### Crystals of four elements compared by maximum atomic spin moment and formation energy

The table lists maximum atomic spin moment and formation energy for 10 crystals of four elements, calculated at the PBEsol level with VASP 6.6.1. The column of mean atomic mass follows directly from each formula.

| crystal | max. spin moment of an atom (μB) | mean atomic mass (u) | formation energy (eV/atom) |
|---|---|---|---|
| V3Mn3SnPb (P3m1) | 1.4 | 80.4 | 0.12 |
| Mn3Co2PtGe6 (Cmmm) | 2.1 | 76.1 | −0.21 |
| Ti3VMn4B4 (Amm2) | 0.2 | 38.1 | −0.50 |
| ZrTi2Cr2N5 (R3m) | 2.3 | 36.1 | −1.35 |
| LaCrPO (P4/nmm) | 2.0 | 59.5 | −1.92 |
| Na2Ta3MnO8 (R3m) | 4.1 | 55.1 | −2.28 |
| NaCr2CuF8 (Immm) | 2.9 | 28.5 | −2.34 |
| SrLa2FeO6 (R-3) | 1.7 | 51.7 | −2.69 |
| Gd2TiCoO6 (Fm-3m) | 6.6 | 51.7 | −2.77 |
| Ti2TaNbO8 (C222) | 0.5 | 41.5 | −2.91 |

The maximum atomic spin moment is largest for Gd2TiCoO6, at 6.6 μB, and smallest for Ti3VMn4B4, at 0.2 μB. Sorting by formation energy reveals no consistent pattern in the maximum atomic spin moment.